## Computed mean nearest-neighbour distance, formation energy and band gap of crystals of space group P-3m1 that contain sulfur

This entry collects the mean nearest-neighbour distance, formation energy and band gap of 8 crystals of space group P-3m1 that contain sulfur. All values come from rev-vdW-DF2 calculations run in CP2K 2026.2.

```
crystal     mean nearest-neighbour distance (Å)  formation energy (eV/atom)  band gap (eV)
Ti2PtSe2S4                               2.4478                      -1.038          0.000
HfTi3S8                                  2.4373                      -1.614          0.000
PtGe2Se2S4                               2.4799                      -0.304          0.000
ReMoS4                                   2.4129                      -0.738          0.000
PtSn2Se2S4                               2.5861                      -0.376          0.224
Pt2SnS6                                  2.4768                      -0.521          0.284
Hf2PtSe2S4                               2.5256                      -1.207          0.581
ZrSn2S6                                  2.6008                      -0.908          0.806
```

The 3 crystals that contain tin have a mean band gap of 0.438 eV, while the remaining ones average 0.116 eV. As a rule, though with exceptions, a crystal whose mean nearest-neighbour distance is larger also has a larger band gap. Not every pair follows it, however. For PtGe2Se2S4 the mean nearest-neighbour distance is 2.4799 Å and for Pt2SnS6 it is 2.4768 Å, so PtGe2Se2S4 has the larger mean nearest-neighbour distance, but its band gap of 0.000 eV is smaller than the 0.284 eV found for Pt2SnS6.